The table lists the change in volume per atom and substitution energy of 18 phosphorus-doped crystals. All values were calculated with PET-OMAD-S in UPET 0.3.1.

```
crystal,crystal structure,defect,change in volume (%),substitution energy (eV)
ZnS,wurtzite,"P-doped, cell of 36 atoms",0.476,2.0
Cd2TeSe,R3m,"P-doped, cell of 28 atoms",-1.035,1.5
Li2Mg3As2Se,P4/mmm,"P-doped, cell of 32 atoms",-0.145,1.4
CdTe,zinc blende,"P-doped, cell of 32 atoms",-2.074,1.1
CaN2,I4/mmm,"P-doped, cell of 24 atoms",4.502,1.1
SiC,P6_3mc,"P-doped, cell of 32 atoms",-0.617,0.8
TaSiC2,P6_3mc,"P-doped, cell of 48 atoms",0.747,0.7
SiGe5C6,P31m,"P-doped, cell of 36 atoms",3.110,0.5
Cu3N,ReO3 type,"P-doped, cell of 32 atoms",0.172,0.4
CuS2,Pa-3,"P-doped, cell of 24 atoms",-0.098,0.3
SiGe,Imm2,"P-doped, −1% biaxial strain in the (001) plane, cell of 32 atoms",-0.158,0.3
Cu3SbSe4,I-42m,"P-doped, cell of 32 atoms",-2.521,0.2
SiGe3,P2/m,"P-doped, cell of 32 atoms",-0.512,0.2
Si3Ge,Pmm2,"P-doped, +1% biaxial strain in the (100) plane, cell of 32 atoms",-0.274,0.2
GaSb,zinc blende,"P-doped, cell of 32 atoms",-2.197,-0.3
RuGe,P2_13,"P-doped, cell of 32 atoms",-0.174,-0.6
BaRu2As2,I4/mmm,"P-doped, cell of 25 atoms",-0.747,-0.8
SnGeSiC,R3m,"P-doped, cell of 28 atoms",3.679,-1.2
```

The largest change in volume per atom here is 4.502 %, for P-doped CaN2. The smallest is −2.521 %, for P-doped Cu3SbSe4. Knowing the change in volume per atom of a crystal in this table says little about its substitution energy. The defects are neutral. Their energies are for atoms exchanged with the pure elements.